For 10 crystals that contain phosphorus, the net spin moments per atom were calculated with LDA, using CP2K 2026.2. The values are given in the table below. The structures used here were obtained beforehand by relaxation with PBE. The mean atomic mass in the table is not a result of the calculations but follows from the formula.

```
crystal	mean atomic mass (u)	net moment per atom (μB)
Mn3Co3SbAsP (P-6)	63	1.1
Mn3Co3AsP2 (P-62m)	53	1.0
Cr2AsP (Pmn2_1)	52	0.3
MnFeNi2P2 (Pmn2_1)	48	0.6
MnCoP (Pnma)	48	1.0
MnNiP (Pnma)	48	0.8
KMnP2S7 (C2)	35	0.4
KCrP2S7 (C2)	34	0.3
Mn2AsPO8 (Amm2)	29	0.7
Ca3VPO7 (I4mm)	26	0.1
```

The largest net spin moment per atom in the table is found for Mn3Co3SbAsP (1.1 μB), the smallest for Ca3VPO7 (0.1 μB). A higher mean atomic mass tends to go with a larger net spin moment per atom in this table. This does not hold for Cr2AsP and Mn2AsPO8. The mean atomic mass of Cr2AsP is higher (52 u against 29 u), but its net spin moment per atom is smaller (0.3 μB against 0.7 μB). For Mn3Co3AsP2 and Cr2AsP, the mean atomic mass is almost equal (53 u and 52 u), while the net spin moment per atom is clearly not (1.0 μB and 0.3 μB). A mean net spin moment per atom of 1.0 μB is found for the 3 crystals that contain cobalt, compared with 0.5 μB for the rest.

Calculations of this kind do not show whether all of these crystals can be made, and some of them exist only on paper.